Crystals of the NiAs type that contain arsenic, with calculated volume per atom and lattice parameter c

Below are 15 crystals of the NiAs type that contain arsenic. For each, the table gives volume per atom and lattice parameter c as calculated with r2SCAN in VASP.

```json
[
  {"crystal": "AsTe", "volume per atom (Å³)": 25.867, "c (Å)": 7.477},
  {"crystal": "NbAs", "volume per atom (Å³)": 17.554, "c (Å)": 6.972},
  {"crystal": "InAs", "volume per atom (Å³)": 23.330, "c (Å)": 6.791},
  {"crystal": "MoAs", "volume per atom (Å³)": 16.209, "c (Å)": 6.690},
  {"crystal": "ScAs", "volume per atom (Å³)": 21.198, "c (Å)": 6.599},
  {"crystal": "GaAs", "volume per atom (Å³)": 19.117, "c (Å)": 6.326},
  {"crystal": "CrAs", "volume per atom (Å³)": 16.999, "c (Å)": 5.960},
  {"crystal": "AlAs", "volume per atom (Å³)": 18.061, "c (Å)": 5.932},
  {"crystal": "MnAs", "volume per atom (Å³)": 17.348, "c (Å)": 5.711},
  {"crystal": "RuAs", "volume per atom (Å³)": 15.872, "c (Å)": 5.566},
  {"crystal": "PtAs", "volume per atom (Å³)": 17.805, "c (Å)": 5.469},
  {"crystal": "IrAs", "volume per atom (Å³)": 16.577, "c (Å)": 5.457},
  {"crystal": "BAs", "volume per atom (Å³)": 12.460, "c (Å)": 5.436},
  {"crystal": "NiAs", "volume per atom (Å³)": 14.081, "c (Å)": 5.016},
  {"crystal": "CoAs", "volume per atom (Å³)": 13.428, "c (Å)": 4.985}
]
```

AsTe has the largest volume per atom in the table, 25.867 Å³. BAs has the smallest volume per atom, 12.460 Å³. The volume per atom follows the lattice parameter c in most cases. A larger lattice parameter c tends to mean a larger volume per atom. MoAs goes against this: its lattice parameter c is larger than that of PtAs (6.690 Å against 5.469 Å), yet its volume per atom is smaller (16.209 Å³ against 17.805 Å³). The series BAs 12.460 Å³, AlAs 18.061 Å³, GaAs 19.117 Å³, InAs 23.330 Å³ replaces one element by the next one down its group. The volume per atom increases every time.